# Comparing volume per atom and density across crystals of space group Pa-3

Below are 8 crystals of space group Pa-3. Their volume per atom and density come from calculations with revTPSS in VASP 6.6.1. The mean atomic mass is fixed by the formula. The calculations do not change it.

| crystal | mean atomic mass (u) | volume per atom (Å³) | density (g/cm³) |
|---|---|---|---|
| AuSb2 | 146.83 | 24.7 | 9.852 |
| PdTe2 | 120.54 | 23.8 | 8.409 |
| LiSb2 | 83.49 | 23.2 | 5.964 |
| SnP2 | 60.22 | 20.9 | 4.776 |
| PdSe2 | 88.12 | 19.8 | 7.395 |
| PdS2 | 56.85 | 17.2 | 5.501 |
| SiP2 | 30.01 | 15.4 | 3.246 |
| P2C | 24.65 | 11.7 | 3.506 |

Of all the crystals, AuSb2 has the largest volume per atom (24.7 Å³). P2C has the smallest volume per atom (11.7 Å³). There is a trend in the table. Crystals with a larger volume per atom tend to have a higher mean atomic mass.

Compare LiSb2 with PdSe2. The volume per atom is larger for LiSb2 (23.2 Å³) than for PdSe2 (19.8 Å³). But the mean atomic mass of LiSb2 (83.49 u) is lower than that of PdSe2 (88.12 u). The 3 crystals that contain phosphorus have a mean volume per atom of 16.0 Å³. For the rest, the mean is 21.7 Å³.